### Results for point defects in crystals that contain zinc: substitution energy and maximum gap near the Fermi level

For 8 point defects in crystals that contain zinc, the substitution energy and maximum gap near the Fermi level were calculated with PBEsol, using VASP. The results are collected in the following table.

```
crystal,crystal structure,defect,substitution energy (eV),max. gap near the Fermi level (eV)
Cs4ZnCl6,Im-3m,"S-doped, cell of 33 atoms",3.2,3.042
Mg3Zn2O5,R-3m,"Bi-doped, cell of 70 atoms",4.0,2.121
KZn2BBr2O3,R32,"As-doped, cell of 36 atoms",5.9,1.845
Zn2SeS,P-4m2,"P-doped, −0.8% biaxial strain in the (001) plane, cell of 32 atoms",1.9,1.487
Mg2Zn3Te5,R3m,"As-doped, cell of 40 atoms",1.7,1.329
MgZnO2,P3m1,"Ga-doped, cell of 32 atoms",0.0,1.290
ZnTe,wurtzite,"Bi-doped, cell of 36 atoms",1.9,1.022
Zn2CdHgS4,P3m1,"Al-doped, cell of 32 atoms",0.3,0.487
```

Where the substitution energy was higher, the maximum gap near the Fermi level was mostly larger too. This did not hold for As-doped KZn2BBr2O3 and S-doped Cs4ZnCl6. The substitution energy of As-doped KZn2BBr2O3 was higher (5.9 eV against 3.2 eV), while its maximum gap near the Fermi level was smaller (1.845 eV against 3.042 eV). Each defect was neutral, and its energy was taken relative to the pure elements with which atoms were exchanged.